Calculated values of volumes per atom for 7 crystals of two elements are collected in the table. The calculations used r2SCAN50 in VASP. The mean atomic mass is not a result of the calculations but follows directly from the formula.

```
crystal,structure,mean atomic mass (u),volume per atom (Å³)
CuO,CsCl type,39.77,8.5
MgO,WC type,20.15,9.2
AlO,CsCl type,21.49,9.7
CuO,zinc blende,39.77,10.8
MgSe,zinc blende,51.64,25.6
PbTe,rock salt,167.40,33.7
CdTe,zinc blende,120.00,34.2
```

- The volume per atom is largest for CdTe (34.2 Å³) and smallest for CuO (CsCl type) (8.5 Å³).
- As a rule, a higher mean atomic mass goes with a larger volume per atom in this table.
- Against the trend, the volume per atom of CuO (CsCl type) (8.5 Å³) is smaller than that of AlO (9.7 Å³), even though the mean atomic mass of CuO (CsCl type) is higher, 39.77 u against 21.49 u.
- Taking the 4 crystals that contain oxygen as one group, their mean volume per atom is 9.6 Å³, against 31.2 Å³ for the rest.